For 8 films with (010) faces that contain oxygen, the band gap and electron affinity have been calculated with HSE06@PBE, using GPAW. The results are collected in the table below. All calculations start from structures that had previously been relaxed with r2SCAN.

```
crystal          crystal structure    film  band gap (eV)  electron affinity (eV)
LiBO2(010)                  P2_1/c   6.6 Å            6.8                    0.89
Y2Si2O7(010)                P2_1/c  10.8 Å            5.8                    1.86
Li3Al2GaO6(010)               C2/m   8.5 Å            5.1                    2.22
Ta2O5(010)                    Pmmn   6.5 Å            3.8                    3.04
SiO2(010)                       Cc  13.1 Å            3.7                    4.02
MgZn2O3(010)                  Imm2  19.4 Å            3.3                    4.28
Zn2SnO4(010)                  Pbam   9.7 Å            3.3                    4.33
SiGeO4(010)                     Pc  14.2 Å            4.9                    4.42
```

On the whole, electron affinity and band gap move in opposite directions across the table, although individual crystals depart from this. One departure from the trend concerns SiGeO4(010) and SiO2(010). With an electron affinity of 4.42 eV, SiGeO4(010) lies above SiO2(010) at 4.02 eV, but its band gap, 4.9 eV, is larger than that of SiO2(010), 3.7 eV. At the upper end of the range, SiGeO4(010) reaches an electron affinity of 4.42 eV. At the lower end stands LiBO2(010), with 0.89 eV.